Formation energy, density of states near the Fermi level and mean nearest-neighbour distance across crystals of space group P4mm

This table covers 13 crystals of space group P4mm and gives formation energy, density of states near the Fermi level and mean nearest-neighbour distance for each. The values come from r2SCAN calculations run in the unnamed code. A calculation like this says nothing about synthesis. Some of these crystals exist only on paper.

\begin{tabular}{lrrr}
\hline
crystal & formation energy (eV/atom) & DOS within 0.2 eV of the Fermi level (states/eV per atom) & mean nearest-neighbour distance (Å) \\
\hline
Cu3Ag3Sn2 & 0.13 & 0.275 & 2.742 \\
TiTaMo2 & -0.08 & 0.986 & 2.733 \\
TiCuAgW & 0.14 & 0.544 & 2.701 \\
NbCuPtRu & -0.35 & 0.279 & 2.651 \\
CuPtIrRu & -0.04 & 0.672 & 2.635 \\
TiCuRuW & -0.11 & 0.393 & 2.588 \\
Mg2ZnGeS4 & -1.03 & 0.034 & 2.550 \\
NbAlCoRh & -0.54 & 0.608 & 2.538 \\
Mn2Pt3Ir3B2 & -0.24 & 0.380 & 2.215 \\
HfTiCN & -1.50 & 0.243 & 2.187 \\
Ti2TaWN2 & -0.62 & 0.787 & 2.167 \\
Ti3VCN3 & -1.55 & 0.480 & 2.068 \\
Nb2Si2CN & -0.29 & 0.311 & 2.054 \\
\hline
\end{tabular}

Sort the rows by formation energy, and the mean nearest-neighbour distance mostly rises along with it. One exception is Nb2Si2CN. Its formation energy is higher than that of Mg2ZnGeS4, −0.29 eV/atom against −1.03 eV/atom. Yet its mean nearest-neighbour distance is smaller, 2.054 Å against 2.550 Å. Cu3Ag3Sn2 has the largest mean nearest-neighbour distance in the table, 2.742 Å. Nb2Si2CN has the smallest mean nearest-neighbour distance, 2.054 Å.